# Density, maximum zone-centre phonon frequency without LO shift and formation energy of crystals of three elements

We calculated the density, maximum zone-centre phonon frequency without LO shift and formation energy of 8 crystals of three elements with SevenNet-0, running the calculations in SevenNet 0.13.0. The table gathers the results.

```
crystal,density (g/cm³),"max. phonon at Γ, no LO shift (cm⁻¹)",formation energy (eV/atom)
Cu2NF (P-4m2),5.57,559,-0.1428
ZnSn3Te4 (Pm-3m),6.35,77,-0.2541
MgSnAs2 (R3m),4.20,273,-0.2887
Ga3InN4 (Amm2),6.18,656,-0.3143
Mo2Si3Ge (Amm2),6.86,339,-0.4634
ScB4N5 (R3m),3.69,1266,-0.9545
MgTi2O4 (I4/mmm),4.13,846,-2.2384
TiSiO4 (I-4),1.85,1060,-2.9597
```

A crystal with a higher formation energy will, more often than not, have a lower maximum zone-centre phonon frequency without LO shift. Not every pair follows this rule. Cu2NF has a higher formation energy than MgSnAs2 (-0.1428 eV/atom against -0.2887 eV/atom), yet its maximum zone-centre phonon frequency without LO shift is higher: 559 cm⁻¹ against 273 cm⁻¹. The highest formation energy belongs to Cu2NF (-0.1428 eV/atom), the lowest to TiSiO4 (-2.9597 eV/atom).